Outward shift of the neighbours, density of states near the Fermi level and maximum shift of a host atom for a set of point defects in crystals that contain sulfur

For 9 point defects in crystals that contain sulfur, we calculated outward shift of the neighbours, density of states near the Fermi level and maximum shift of a host atom with PBE, using the unnamed plane-wave code. The results are given in the following table.

| crystal | crystal structure | defect | mean outward shift of neighbours (Å) | DOS within 0.4 eV of the Fermi level (states/eV per atom) | max. shift of a host atom (Å) |
|---|---|---|---|---|---|
| CuAsS | Pnma | S vacancy, cell of 23 atoms | 0.308 | 0.12 | 0.546 |
| NbWS4 | – | W-on-Nb antisite, sheet, cell of 36 atoms | −0.045 | 0.38 | 0.054 |
| Nb4PC2S | P-6m2 | C vacancy, +2.4% biaxial strain in the (0001) plane, cell of 31 atoms | 0.029 | 0.39 | 0.081 |
| Cu6SeS5 | P3m1 | Cu vacancy (site 6 of 6), cell of 35 atoms | −0.017 | 0.41 | 0.078 |
| TaNbW2S8 | – | Ta-on-W antisite, sheet, cell of 36 atoms | 0.039 | 0.44 | 0.059 |
| YS | rock salt | S vacancy, cell of 31 atoms | 0.016 | 0.49 | 0.016 |
| NbPS | Immm | P vacancy, cell of 29 atoms | −0.012 | 0.50 | 0.266 |
| Lu3ScS4 | Pm-3m | S vacancy (next to 6 Lu), cell of 31 atoms | −0.063 | 0.51 | 0.063 |
| Co2NiS4 | spinel | S vacancy, cell of 27 atoms | 0.204 | 0.64 | 0.337 |

At the upper end of the density of states near the Fermi level column stands the S vacancy in Co2NiS4 with 0.64 states/eV per atom. At the lower end stands the S vacancy in CuAsS with 0.12 states/eV per atom. Comparing the outward shift of the neighbours with the density of states near the Fermi level across the table reveals no consistent pattern.